This page collects calculated formation energies for 12 crystals of two elements. The calculations used PBE+D4 in the unnamed code. The mean atomic mass follows directly from each formula.

```
crystal    structure  mean atomic mass (u)  formation energy (eV/atom)
GaSb       rock salt                  95.7                        0.02
GaAs       rock salt                  72.3                       -0.05
PbTe     zinc blende                 167.4                       -0.08
CsH            Pm-3m                  67.0                       -0.28
CoGa       CsCl type                  64.3                       -0.36
TaC        rock salt                  96.5                       -0.65
TiSi2           Cmcm                  34.7                       -0.67
ZrSi2           Cmcm                  49.1                       -0.74
SbO2            C2/c                  51.3                       -1.43
BeCl2           Ibam                  26.6                       -1.56
NaCl     zinc blende                  29.2                       -1.89
KCl      zinc blende                  37.3                       -1.96
```

Where the formation energy is higher, the mean atomic mass is usually higher too. GaSb breaks the pattern when set beside PbTe. Its formation energy is higher (0.02 eV/atom against -0.08 eV/atom). Its mean atomic mass, however, is lower (95.7 u against 167.4 u).